### Comparing crystals of two elements by density and volume per atom

Below you will find 11 crystals of two elements. Their density and volume per atom were calculated with LDA+SOC, and VASP was the program used. Keep in mind that the mean atomic mass needs no calculation of this kind, since the formula already fixes it.

```
crystal,structure,mean atomic mass (u),density (g/cm³),volume per atom (Å³)
AgCl,rock salt,71.66,6.2,19.19
NaI,rock salt,74.95,4.1,30.70
CsCl,CsCl type,84.18,4.5,31.27
GaSb,Immm,95.74,7.2,22.23
PtSe2,CdI2 type,117.67,9.6,20.27
TlS,rock salt,118.22,8.6,22.72
HfGe,CsCl type,125.56,11.9,17.53
Ta2S,P4/mmm,131.32,11.8,18.42
YHg,CsCl type,144.75,10.1,23.81
PtRh,rock salt,149.00,15.2,16.25
BaPb,rock salt,172.26,6.7,42.78
```

One trend stands out: when the volume per atom is larger, the density is in most cases lower. Not every pair follows it. Compare YHg and AgCl: the volume per atom of YHg is 23.81 Å³, that of AgCl is 19.19 Å³, but for the density we find 10.1 g/cm³ for YHg and 6.2 g/cm³ for AgCl, so the density of YHg is higher. Although the atoms of YHg take up more room than those of AgCl, they are heavier on average (144.75 u against 71.66 u). Density is mean atomic mass over volume per atom, and here the larger mass outweighs the larger volume, so YHg is denser. A second exception appears when we compare BaPb with NaI. Of the two, BaPb has the larger volume per atom (42.78 Å³ against 30.70 Å³), yet its density is higher than that of NaI (6.7 g/cm³ against 4.1 g/cm³). How can BaPb be denser than NaI when its atoms take up more room? Its atoms are heavier on average, 172.26 u against 74.95 u. Since density is mean atomic mass over volume per atom, that difference in mass is what decides it.